**Calculated gap between filled and empty levels and change in volume per atom for manganese-doped crystals that contain oxygen**

For 11 manganese-doped crystals that contain oxygen, the gap between filled and empty levels and change in volume per atom were calculated at the r2SCAN level in VASP 6.6.1. The results are tabulated below.

| crystal | crystal structure | defect | gap between filled and empty levels (eV) | change in volume (%) |
|---|---|---|---|---|
| MgGeO3 | R-3 | Mn-doped, cell of 40 atoms | 2.3 | 1.1 |
| SrTiO3 | cubic perovskite | Mn-doped, cell of 40 atoms | 1.8 | -1.1 |
| MgZnO2 | Cm | Mn-doped, cell of 36 atoms | 1.1 | 0.7 |
| NaFeO2 | P4_12_12 | Mn-doped, cell of 32 atoms | 0.9 | -0.6 |
| Al2O3 | R-3c | Mn-doped, cell of 40 atoms | 0.8 | 1.2 |
| TiVO3 | R3c | Mn-doped, cell of 40 atoms | 0.4 | 0.5 |
| MgZn2CdO4 | Amm2 | Mn-doped, cell of 32 atoms | 0.3 | 0.5 |
| Cr2O3 | R-3c | Mn-doped, cell of 40 atoms | 0.0 | 0.2 |
| HfSiO4 | I4_1/amd | Mn-doped, cell of 36 atoms | 0.0 | -1.0 |
| AlBO3 | R-3c | Mn-doped, cell of 40 atoms | 0.0 | 1.7 |
| Na2MoO4 | spinel | Mn-doped, cell of 28 atoms | 0.0 | -2.5 |

Averaged over the 3 crystals that contain magnesium, the gap between filled and empty levels was 1.2 eV. For the rest it was 0.5 eV. The data showed no consistent trend between the gap between filled and empty levels and the change in volume per atom.